# Data for crystals of three elements: minimum direct gap and effective electron mass

The table below lists the minimum direct gap and effective electron mass of 8 crystals of three elements, as I calculated them with PBE+D3(BJ) in SIESTA. For the structures I relied on a prior relaxation with PBEsol. Unlike the other columns, the mean atomic mass comes from the formula, not from the calculations.

\begin{tabular}{lrrrr}
\hline
crystal & structure & minimum direct gap (eV) & mean atomic mass (u) & electron mass (mₑ) \\
\hline
MgCd4Se5 & I-4m2 & 1.1 & 86.88 & 0.1 \\
Ge3SnO8 & Immm & 1.0 & 38.72 & 0.2 \\
Mg2Zn3O5 & Imm2 & 1.6 & 32.47 & 0.3 \\
Na3I2Br & P-6m2 & 3.4 & 67.11 & 0.3 \\
GaAlP2 & Pmc2\_1 & 1.6 & 39.66 & 0.3 \\
Ge2SiN4 & Pm & 3.1 & 32.77 & 0.4 \\
Ba2HF3 & R3m & 4.5 & 55.44 & 0.9 \\
Na2GeO2 & P2\_12\_12\_1 & 2.8 & 30.12 & 1.4 \\
\hline
\end{tabular}

I find that a larger effective electron mass usually goes with a larger minimum direct gap here. I note Na2GeO2 and Na3I2Br as one departure from the rule. The effective electron mass of Na2GeO2 (1.4 mₑ) is larger than that of Na3I2Br (0.3 mₑ), and still its minimum direct gap, 2.8 eV, is smaller than 3.4 eV. No crystal here has a minimum direct gap above that of Ba2HF3 (4.5 eV) or below that of Ge3SnO8 (1.0 eV).